For 12 crystals of space group Pm that contain nitrogen, the table gives formation energy, mean nearest-neighbour distance and band gap. The values come from PBEsol calculations run in the unnamed code.

| crystal | formation energy (eV/atom) | mean nearest-neighbour distance (Å) | band gap (eV) |
|---|---|---|---|
| AlGa5As3P2N | -0.2791 | 2.253 | 0.0 |
| Al2Ga4Sb2PN3 | -0.2152 | 2.081 | 0.0 |
| AlIn2PN2 | -0.2021 | 2.109 | 0.0 |
| AlIn2AsN2 | -0.1320 | 2.130 | 0.0 |
| AlIn2SbN2 | -0.0995 | 2.145 | 0.0 |
| GeSn2N4 | 0.1412 | 1.940 | 0.5 |
| MgGaInSnN4 | -0.3177 | 2.020 | 0.5 |
| SiC3N4 | 0.1552 | 1.485 | 1.3 |
| Au2SeC2SN2 | 0.4847 | 1.520 | 1.7 |
| Si2Ge3SnN8 | -0.3915 | 1.799 | 2.1 |
| ZrSi2Ge3N8 | -0.6462 | 1.794 | 2.3 |
| Si4GeSnN8 | -0.7373 | 1.760 | 2.7 |

Crystals with a larger band gap mostly have a smaller mean nearest-neighbour distance. ZrSi2Ge3N8 and SiC3N4 go against this: ZrSi2Ge3N8 has the larger band gap of the two (2.3 eV against 1.3 eV), yet its mean nearest-neighbour distance is larger, 1.794 Å against 1.485 Å. The series AlIn2PN2 2.109 Å, AlIn2AsN2 2.130 Å, AlIn2SbN2 2.145 Å replaces one element by the next one down its group. The mean nearest-neighbour distance grows at each step. Mean nearest-neighbour distance ranges from 1.485 Å for SiC3N4 up to 2.253 Å for AlGa5As3P2N. PBEsol usually gives band gaps smaller than those measured.